Calculated formation energy and density of states near the Fermi level of crystals of space group P3m1

The values below are formation energy and density of states near the Fermi level of 11 crystals of space group P3m1, computed with LDA as implemented in the unnamed code.

```
crystal,formation energy (eV/atom),DOS within 0.2 eV of the Fermi level (states/eV per atom)
Fe3NiPtRu,0.0962,1.3
Ti2TaCu3,0.1549,1.0
TaMoSe2S2,-0.9580,0.4
Ti2VCu3,0.1163,0.9
Zr3Ti3C4,-0.7183,0.3
CoNi2W2Si4,-0.1213,0.3
Fe3NiPdPt,0.0326,0.6
Ti3Nb3C4,-0.5961,0.6
Ti2NbCu3,0.1433,1.0
NbMoSe2S2,-0.9806,0.5
HfTiTaN3,-1.8446,0.4
```

As a tendency, the formation energy grows with the density of states near the Fermi level across these crystals. Against this tendency, NbMoSe2S2 combines a higher density of states near the Fermi level than CoNi2W2Si4 (0.5 states/eV per atom against 0.3 states/eV per atom) with a formation energy that is lower (-0.9806 eV/atom against -0.1213 eV/atom).

The formation energy ranges from -1.8446 eV/atom for HfTiTaN3 to 0.1549 eV/atom for Ti2TaCu3. The series Ti2VCu3 0.1163 eV/atom, Ti2NbCu3 0.1433 eV/atom, Ti2TaCu3 0.1549 eV/atom changes only one element, down its group, and the formation energy increases each time. For the 3 crystals that contain copper, the mean formation energy comes to 0.1382 eV/atom. The remaining crystals average -0.6363 eV/atom.